Crystals of two elements: computed volume per atom and formation energy

The table below gives the volume per atom and formation energy of 14 crystals of two elements, all calculated with PBE in Quantum ESPRESSO.

```
crystal             volume per atom (Å³)  formation energy (eV/atom)
ZrRh (CsCl type)                    17.9                     -0.7652
RuGe (CsCl type)                    14.0                     -0.2303
Re2N (P6_3/mmc)                     11.6                      0.0173
CoRh (R-3m)                         12.9                      0.0670
Cu3Au (Cu3Au type)                  13.5                     -0.0399
AlAg (WC type)                      16.9                     -0.0483
Sr3Ca (Cu3Au type)                  51.4                      0.0115
Mo3Si (Pm-3n)                       14.7                     -0.3206
WB (I4_1/amd)                       10.5                     -0.3651
PtRu2 (Immm)                        14.3                      0.0079
CuS (Cmcm)                          17.1                     -0.2006
V3Sb (Pm-3n)                        15.0                     -0.2099
Ag2O (Pn-3m)                        18.6                     -0.0853
RhRu3 (R-3m)                        13.9                      0.0700
```

Of the crystals in the table, Sr3Ca has the largest volume per atom, 51.4 Å³, and WB the smallest volume per atom, 10.5 Å³. For this set, the formation energy and the volume per atom appear unrelated.